**Band gap, mean nearest-neighbour distance and surface energy for a set of films that contain gallium**

For 8 films that contain gallium, the band gap, mean nearest-neighbour distance and surface energy were calculated with PBEsol, using VASP 6.6.1. The values are given in the table below.

| crystal | crystal structure | film | band gap (eV) | mean nearest-neighbour distance (Å) | surface energy (J/m²) |
|---|---|---|---|---|---|
| Ga2O3(0001) | R-3c | 6.7 Å | 3.1 | 1.866 | 1.023 |
| AlGaO3(11-20) | R-3 | 7.3 Å | 2.3 | 1.844 | 1.781 |
| GaAgO2(11-20) | R-3m | 9.0 Å | 0.7 | 1.957 | 1.030 |
| Ga6As5P(010) | Cm | 6.0 Å | 0.2 | 2.410 | 0.748 |
| Al2GaInP4(11-20) | P3m1 | 5.9 Å | 1.1 | 2.356 | 0.809 |
| Ga2AsN(100) | Pmn2_1 | 7.1 Å | 1.3 | 2.035 | 0.651 |
| GaBP2(11-20) | R3m | 5.3 Å | 0.0 | 2.033 | 0.917 |
| AlGa2InSb4(11-20) | P3m1 | 11.0 Å | 0.8 | 2.662 | 0.453 |

As a rule, the crystals with the larger mean nearest-neighbour distance are those with the lower surface energy. This does not hold for GaAgO2(11-20) and Ga2O3(0001). The mean nearest-neighbour distance of GaAgO2(11-20) is larger (1.957 Å against 1.866 Å), but its surface energy is higher (1.030 J/m² against 1.023 J/m²). Although the mean nearest-neighbour distance of Ga2O3(0001) (1.866 Å) is close to that of AlGaO3(11-20) (1.844 Å), their surface energy differs clearly: 1.023 J/m² against 1.781 J/m².